## A look at minimum direct gap and density in crystals of space group Imm2

For 13 crystals of space group Imm2, the minimum direct gap and density shown below come from calculations with PBE, run in VASP 6.6.1. The column for mean atomic mass is the exception here: it is read off the formula, not computed.

| crystal | minimum direct gap (eV) | density (g/cm³) | mean atomic mass (u) |
|---|---|---|---|
| Pb3SeS2 | 0.479 | 7.5 | 127.4 |
| Hg4PbS5 | 0.837 | 6.8 | 117.0 |
| Cs2SnI4Br2 | 0.514 | 4.2 | 116.9 |
| Cd2HgSeS2 | 0.203 | 5.7 | 94.8 |
| Zn3Se2S | 1.349 | 4.8 | 64.4 |
| Hf3Ge3N8 | 1.014 | 8.4 | 61.8 |
| Al6GaAs6N | 0.959 | 3.9 | 49.7 |
| AlGa2P2N | 0.376 | 3.9 | 40.4 |
| YAlGaN3 | 1.368 | 5.6 | 37.9 |
| Al3AsP2 | 1.598 | 2.8 | 36.3 |
| NaLaTi2O6 | 2.170 | 5.0 | 35.4 |
| Al5AsP4 | 1.448 | 2.6 | 33.4 |
| NaNO2 | 2.620 | 2.0 | 17.2 |

Looking at density alone, Hf3Ge3N8 leads with 8.4 g/cm³, and NaNO2 trails with 2.0 g/cm³. As a rule, mean atomic mass and density rise together in this table. Not every pair fits. With a mean atomic mass of 49.7 u, Al6GaAs6N is ahead of NaLaTi2O6 at 35.4 u, but its density of 3.9 g/cm³ is lower than the 5.0 g/cm³ of NaLaTi2O6. Despite the heavier atoms of Al6GaAs6N, its density falls below that of NaLaTi2O6. The reason is that each of its atoms takes up 21.07 Å³, compared with 11.79 Å³ for NaLaTi2O6.